## Point defects in crystals that contain nickel and their defect formation energy, outward shift of the neighbours and maximum shift of a host atom

The numbers below are calculated, not measured. They give defect formation energy, outward shift of the neighbours and maximum shift of a host atom for 14 point defects in crystals that contain nickel, from PET-OMat-S runs in UPET.

```
crystal    crystal structure                                                       defect  defect formation energy (eV)  mean outward shift of neighbours (Å)  max. shift of a host atom (Å)
CoNi3Si4                  Pm            Co-on-Si antisite (site 1 of 4), cell of 32 atoms                         2.137                                 0.038                           0.18
FeNi6Sb               P4/mmm         Ni vacancy (next to 4 Fe and 8 Ni), cell of 31 atoms                         1.835                                −0.032                           0.04
YNi2B2C               I4/mmm                                  Y vacancy, cell of 29 atoms                         4.453                                 0.051                           0.10
CoNi3Si8              I4/mmm                          Co-on-Si antisite, cell of 24 atoms                         0.550                                 0.137                           0.22
CoNiCu                  P3m1                                 Co vacancy, cell of 26 atoms                         1.442                                −0.019                           0.05
HfCoNiSi2              I-4m2                          Ni-on-Si antisite, cell of 25 atoms                         1.302                                −0.001                           0.05
FeNi                    Fmmm  Ni-on-Fe antisite (next to 6 Fe and 6 Ni), cell of 32 atoms                        −0.267                                −0.009                           0.02
Ni2Si3              P6_3/mmc                   Si vacancy (6-fold site), cell of 39 atoms                         2.193                                 0.054                           0.05
LaNi2B2C              I4/mmm                                  C vacancy, cell of 29 atoms                         0.952                                 0.291                           0.29
Be3Ni                 I4/mmm                                 Ni vacancy, cell of 35 atoms                         1.390                                 0.001                           0.15
Al3Ni2Cu                Cmmm                          Cu-on-Ni antisite, cell of 24 atoms                         0.907                                 0.037                           0.04
CoNi2Si6               P-3m1                          Si-on-Co antisite, cell of 36 atoms                         3.853                                 0.132                           0.16
Al2CoNi                 Pmma                          Co-on-Ni antisite, cell of 32 atoms                         0.136                                −0.009                           0.02
MnNiP                  P-62m                           P-on-Mn antisite, cell of 27 atoms                         2.448                                 0.030                           0.37
```

If you sort by maximum shift of a host atom, the outward shift of the neighbours mostly rises along with it. A larger maximum shift of a host atom tends to mean a larger outward shift of the neighbours. The P-on-Mn antisite in MnNiP and the Si vacancy in Ni2Si3 go against this. The P-on-Mn antisite in MnNiP has the larger maximum shift of a host atom of the two (0.37 Å against 0.05 Å), but its outward shift of the neighbours is smaller: 0.030 Å against 0.054 Å.

For the defects: they are neutral, and atoms go to or come from the pure elements.